# Notes on birefringence, electronic permittivity, mean nearest-neighbour distance and formation energy of crystals that contain strontium

The table below lists the birefringence, electronic permittivity, mean nearest-neighbour distance and formation energy of 8 crystals that contain strontium, which I calculated with PBEsol in VASP.

```
crystal               birefringence, extraordinary less ordinary index  electronic relative permittivity  mean nearest-neighbour distance (Å)  formation energy (eV/atom)
SrMgTe2 (R-3m)                                                    0.03                             7.428                               3.0699                       −1.25
SrLaTiAlO6 (F-43m)                                                0.00                             5.235                               2.0591                       −3.36
Ba2SrCaNb2O9 (P-3m1)                                             −0.11                             4.527                               2.1414                       −2.97
Ba3SrTaNbO9 (P3m1)                                               −0.09                             4.517                               2.1692                       −3.04
BaSrO2 (P4/mmm)                                                   0.00                             4.150                               2.6770                       −2.64
SrCl2 (P-62m)                                                    −0.02                             3.391                               2.9717                       −2.54
SrCl2 (I4_1/amd)                                                  0.00                             2.438                               2.8664                       −2.48
SrCaF4 (R-3m)                                                     0.00                             2.300                               2.3777                       −3.95
```

As a rule in this table, a higher formation energy goes together with a larger mean nearest-neighbour distance. I note Ba2SrCaNb2O9 against SrCaF4 as an exception: the formation energy is −2.97 eV/atom vs. −3.95 eV/atom, so the formation energy of Ba2SrCaNb2O9 is higher, while its mean nearest-neighbour distance, 2.1414 Å, is smaller than the 2.3777 Å I get for SrCaF4. Of all entries, SrMgTe2 comes out with the highest formation energy (−1.25 eV/atom). The lowest formation energy is that of SrCaF4, at −3.95 eV/atom.